For this exercise, 17 crystals of space group P3m1 that contain chlorine were calculated with PBE in VASP 6.6.1, and the table gives their density and minimum direct gap. The mean atomic mass in the table is simply derived from the formula of each crystal.

```
crystal,density (g/cm³),minimum direct gap (eV),mean atomic mass (u)
Na2InBr2Cl,3.365,3.002,59.3
Cs3BiSbCl9,3.408,2.878,74.9
Rb3BiSbCl9,3.082,2.844,64.7
K3BiSbCl9,2.650,2.844,54.8
Tl3BiSbCl9,4.290,2.762,90.2
LiAgBrCl,3.623,2.101,57.5
In2Ag4BrCl5,3.916,1.485,76.5
LiCuCl2,2.876,1.436,35.3
Na2CuBr2Cl,3.602,1.375,50.8
K2CuBr2Cl,3.224,1.306,56.2
LiAuCl2,4.836,1.283,68.7
Na2AuBr2Cl,4.751,1.198,73.0
Ag2BrCl,4.654,1.149,82.8
CsAu3AsCl,6.941,0.828,139.0
Cu2BrCl,4.638,0.451,60.6
CuAuCl2,6.181,0.261,82.9
Au2BrCl,7.677,0.158,127.3
```

Here the density and the minimum direct gap tend to move in opposite directions. A case that runs against it is Tl3BiSbCl9, whose density of 4.290 g/cm³ exceeds the 3.224 g/cm³ of K2CuBr2Cl, while its minimum direct gap of 2.762 eV is larger than the value for K2CuBr2Cl, 1.306 eV. The 4 crystals that contain antimony have a mean minimum direct gap of 2.832 eV. The others have a mean of 1.233 eV. Of the crystals in the table, Na2InBr2Cl has the largest minimum direct gap, 3.002 eV, and Au2BrCl the smallest, 0.158 eV.

These results do not settle whether each crystal can be made, and a few of them exist only on paper.